### Computed outward shift of the neighbours, maximum shift of a host atom and defect formation energy in point defects in crystals that contain zinc

The table below lists the outward shift of the neighbours, maximum shift of a host atom and defect formation energy of 7 point defects in crystals that contain zinc. I calculated all values with PBE in the unnamed code.

\begin{tabular}{lrrrrr}
\hline
crystal & crystal structure & defect & mean outward shift of neighbours (Å) & max. shift of a host atom (Å) & defect formation energy (eV) \\
\hline
Li2MgZnAg4 & R-3m & Mg-on-Li antisite, cell of 32 atoms & 0.0 & 0.060 & 0.08 \\
Zn3Be2Te3Se2 & R3m & Be vacancy (next to 1 Se and 3 Te), cell of 29 atoms & 0.0 & 0.091 & 2.25 \\
ZnPb & CsCl type & Zn vacancy, cell of 31 atoms & 0.0 & 0.057 & -0.13 \\
Zn5CoO6 & Cm & Co-on-Zn antisite (site 1 of 5), cell of 36 atoms & 0.0 & 0.024 & 1.65 \\
MgZnO2 & P-4m2 & O vacancy, cell of 31 atoms & -0.1 & 0.234 & 4.66 \\
TiZn3AgP4 & P-43m & P-on-Ti antisite, cell of 36 atoms & -0.1 & 0.162 & 1.03 \\
ZnHg2SeS2 & P3m1 & Se vacancy, cell of 23 atoms & -0.3 & 0.619 & 1.26 \\
\hline
\end{tabular}

The maximum shift of a host atom ranges from 0.024 Å for the Co-on-Zn antisite in Zn5CoO6 up to 0.619 Å for the Se vacancy in ZnHg2SeS2. Crystals with a larger maximum shift of a host atom mostly have a smaller outward shift of the neighbours. The defects are neutral, and their energies are given for atoms exchanged with the pure elements.